## Table of formation energy, volume per atom and maximum atomic spin moment for crystals of space group Pnma

We calculate the formation energy, volume per atom and maximum atomic spin moment of 6 crystals of space group Pnma with PBE, using VASP, and collect the results in the table below. Note the difference in origin: the calculations give the other values, while the formula gives the mean atomic mass.

```
crystal  mean atomic mass (u)  formation energy (eV/atom)  volume per atom (Å³)  max. spin moment of an atom (μB)
NbCoSi                  59.97                       -0.73                 13.48                              0.00
NbNiAsP                 64.37                       -0.57                 14.78                              0.00
MnRuP                   62.33                       -0.48                 13.30                              3.23
Ni2SnP                  66.77                       -0.41                 14.82                              0.00
GaCoPd                  78.36                       -0.26                 13.49                              1.00
BaZnNi                  87.13                       -0.09                 24.35                              0.00
```

BaZnNi has the largest volume per atom in the table, 24.35 Å³, and MnRuP has the smallest, 13.30 Å³. You can see a tendency for the volume per atom to be larger where the mean atomic mass is higher. MnRuP does not fit this tendency: its mean atomic mass is higher than that of NbCoSi (62.33 u against 59.97 u), yet its volume per atom is smaller, 13.30 Å³ against 13.48 Å³. If you average the volume per atom over the 3 crystals that contain nickel, you get 17.98 Å³. For the remaining crystals you get 13.42 Å³.